# Comparing change in volume per atom and distance to the site's neighbours across point defects in crystals that contain cadmium

The table below gives the change in volume per atom and distance to the site's neighbours for 12 point defects in crystals that contain cadmium. All numbers come from PBEsol calculations run in VASP 6.6.1.

| crystal | crystal structure | defect | change in volume (%) | mean distance to neighbours (Å) |
|---|---|---|---|---|
| MgCdHgTe3 | P3m1 | 16.7% Cu | -2.07 | 2.565 |
| CdTiO3 | R-3 | 16.7% N | 1.61 | 1.980 |
| Cd3Hg3SeS5 | P3m1 | 6.67% Bi | 2.26 | 2.797 |
| Cr2CdSe4 | spinel | Ga-doped, cell of 28 atoms | -1.23 | 2.508 |
| ZnCd3Se4 | P3m1 | 16.7% Al | -1.13 | 2.498 |
| MgCdSe2 | I-42d | Cl-doped, cell of 32 atoms | 1.19 | 2.742 |
| Cd3HgTe4 | P3m1 | 25% Bi | 1.85 | 3.063 |
| Al2CdSe4 | I-4 | Au-doped, cell of 35 atoms | -0.59 | 2.560 |
| Cd4TeSe3 | P3m1 | Sb-doped, cell of 32 atoms | 1.67 | 2.925 |
| Cd3SnS4 | Cmmm | 12.5% As | 0.05 | 2.733 |
| CdS2 | Pa-3 | 6.25% Cl | 0.85 | 2.638 |
| Mg6CdO7 | R-3m | 14.3% Cl | 22.16 | 2.774 |

Most crystals with a larger change in volume per atom also show a larger distance to the site's neighbours. This does not have to hold for every pair. Comparing CdTiO3 with 16.7% N and MgCdHgTe3 with 16.7% Cu shows an exception. The change in volume per atom is larger for CdTiO3 with 16.7% N (1.61 %) than for MgCdHgTe3 with 16.7% Cu (-2.07 %). The distance to the site's neighbours, however, is smaller for CdTiO3 with 16.7% N (1.980 Å) than for MgCdHgTe3 with 16.7% Cu (2.565 Å). The mean distance to the site's neighbours differs between two groups. It is 2.851 Å for the 3 crystals that contain tellurium. It is 2.581 Å for the others.